The table lists the net spin moment per atom and density of states near the Fermi level of 10 crystals that contain molybdenum, calculated with r2SCAN in Quantum ESPRESSO 7.5. Structural relaxation was performed with PBEsol before the property calculations.

```
crystal	net moment per atom (μB)	DOS within 0.2 eV of the Fermi level (states/eV per atom)
ScMnCoMo (P4mm)	0.7	1.177
CoW6Mo (P-6m2)	0.2	1.055
CoMo3 (Pm-3n)	0.6	0.864
Co3Mo (P6_3/mmc)	0.4	0.672
FeMo (Cmme)	1.3	0.647
FeMoB2 (Pmc2_1)	0.6	0.467
FeWMoB2 (Cmmm)	0.5	0.422
VMo2S4 (C2/m)	0.4	0.332
Ba2ZrMoO6 (Fm-3m)	0.2	0.315
MoO2 (P4_2/mnm)	0.7	0.193
```

Averaged over the 3 crystals that contain iron, the net spin moment per atom is 0.8 μB. The other crystals average 0.5 μB. Density of states near the Fermi level varies independently of net spin moment per atom across the listed crystals, as far as the table shows.